The table below lists the mean nearest-neighbour distance, Debye temperature, elastic constant C44 and elastic constant C11 of 9 crystals that contain platinum, all calculated with EAM in LAMMPS.

| crystal | structure | mean nearest-neighbour distance (Å) | elastic Debye temperature (K) | C44 (GPa) | C11 (GPa) |
|---|---|---|---|---|---|
| Co2Cu2Pt | R3m | 2.5366 | 297 | 45.56 | 239.5 |
| Au8Pt | I4/mmm | 2.8490 | 158 | 43.93 | 208.0 |
| Al4NiPt | I422 | 2.6050 | 149 | 14.07 | 61.0 |
| CoNi2Pt | R3m | 2.5031 | 318 | 57.23 | 279.0 |
| Cu3Pt | Cu3Au type | 2.5553 | 287 | 83.80 | 196.4 |
| TiPt4Mo | F-43m | 2.7212 | 251 | 60.39 | 269.8 |
| Fe2PdPt | P3m1 | 2.5555 | 279 | 44.61 | 261.0 |
| Co3Pd3PtW | P-4m2 | 2.6654 | 268 | 96.10 | 238.8 |
| PtW2 | fluorite | 2.6517 | 177 | 27.37 | 261.2 |

Among the crystals in the table, Au8Pt has the largest mean nearest-neighbour distance, at 2.8490 Å, and CoNi2Pt the smallest, at 2.5031 Å. A higher Debye temperature usually goes together with a smaller mean nearest-neighbour distance in this table. A case that does not fit is that of TiPt4Mo and Al4NiPt. The Debye temperature is 251 K for TiPt4Mo and 149 K for Al4NiPt, and the mean nearest-neighbour distance is 2.7212 Å and 2.6050 Å, so the crystal with the higher Debye temperature here has the larger mean nearest-neighbour distance.